We calculated the band gaps of 7 crystals with the wurtzite structure with PBE. The calculations were run in SIESTA 5.4.2, and the results are collected in the table below. All structures were first relaxed with PBEsol. Only then were the listed properties calculated, with a different method. The mean atomic mass is given from the formula of each crystal. No calculation of the structure enters it.

| crystal | band gap (eV) | mean atomic mass (u) |
|---|---|---|
| TaN | 0.0 | 97.5 |
| TaAs | 0.0 | 127.9 |
| HgTe | 0.0 | 164.1 |
| CdTe | 0.9 | 120.0 |
| ZnTe | 1.6 | 96.5 |
| GaN | 2.0 | 41.9 |
| SiC | 2.3 | 20.0 |

Broadly, the band gap moves against the mean atomic mass: a higher mean atomic mass mostly goes with a smaller band gap. One exception is CdTe. Its mean atomic mass is higher than that of TaN (120.0 u against 97.5 u), yet its band gap is larger (0.9 eV against 0.0 eV). A simple case is the series ZnTe 1.6 eV, CdTe 0.9 eV, HgTe 0.0 eV: one element steps down its group, and with every step the band gap falls. Although the mean atomic mass of TaN (97.5 u) is close to that of ZnTe (96.5 u), their band gaps are well apart, at 0.0 eV and 1.6 eV.